Mean nearest-neighbour distance, minimum optical phonon frequency and maximum zone-centre phonon frequency without LO shift of crystals that contain palladium from calculation

We calculated the mean nearest-neighbour distance, minimum optical phonon frequency and maximum zone-centre phonon frequency without LO shift of 9 crystals that contain palladium with r2SCAN+rVV10 in the unnamed code. The results are collected in the table.

```
crystal   structure  mean nearest-neighbour distance (Å)  min. optical phonon at Γ (cm⁻¹)  max. phonon at Γ, no LO shift (cm⁻¹)
HfPdSi         Pnma                                2.556                            100.2                                   369
ZrPdS4         P2/m                                2.451                            -76.8                                   338
Fe3Pd    Cu3Au type                                2.631                            126.3                                   286
PdSeS        P2_1/c                                2.278                             24.7                                   445
Cd3Pd    Cu3Au type                                2.952                             96.9                                   160
PdBi2        I4/mmm                                2.959                             38.1                                   101
Au3Pd    Cu3Au type                                2.861                             93.8                                   171
Li3Pd    Cu3Au type                                2.729                            210.0                                   437
PdS2           Pbca                                2.168                             25.5                                   476
```

In this set, PdBi2 has the lowest maximum zone-centre phonon frequency without LO shift, 101 cm⁻¹, and PdS2 the highest, 476 cm⁻¹. In general, the maximum zone-centre phonon frequency without LO shift is lower where the mean nearest-neighbour distance is larger. Li3Pd does not follow this tendency: its mean nearest-neighbour distance is larger than that of ZrPdS4 (2.729 Å compared with 2.451 Å), yet its maximum zone-centre phonon frequency without LO shift is higher (437 cm⁻¹ compared with 338 cm⁻¹). The mean maximum zone-centre phonon frequency without LO shift is 420 cm⁻¹ for the 3 crystals that contain sulfur and 254 cm⁻¹ for all others. Imaginary phonon frequencies are reported here with a negative sign. Wherever one appears, the structure is unstable in this form.